# A table of crystals of space group I4/mmm that contain nitrogen with their band gap and lattice parameter a

The table below lists the band gap and lattice parameter a of 10 crystals of space group I4/mmm that contain nitrogen, as calculated with r2SCAN in GPAW.

| crystal | band gap (eV) | a (Å) |
|---|---|---|
| Li2CN2 | 4.047 | 3.672 |
| Li2SiN2 | 1.139 | 3.707 |
| Sr2ZnN2 | 1.127 | 3.856 |
| Ca2ZnN2 | 1.019 | 3.577 |
| Sc2AlN3 | 0.695 | 3.116 |
| Ba2ZnN2 | 0.675 | 4.186 |
| KN2 | 0.000 | 4.065 |
| Ba2CaN2 | 0.000 | 4.123 |
| Ta2Nb2CN3 | 0.000 | 4.417 |
| Hf4CN3 | 0.000 | 4.554 |

Of the crystals in the table, Hf4CN3 has the largest lattice parameter a, at 4.554 Å, and Sc2AlN3 the smallest, at 3.116 Å. In most cases, the crystals whose band gap is larger are those whose lattice parameter a is smaller. The tendency does not hold in every case. Compare Li2SiN2 and Sc2AlN3: the former has the larger band gap (1.139 eV against 0.695 eV), but its lattice parameter a is larger (3.707 Å against 3.116 Å).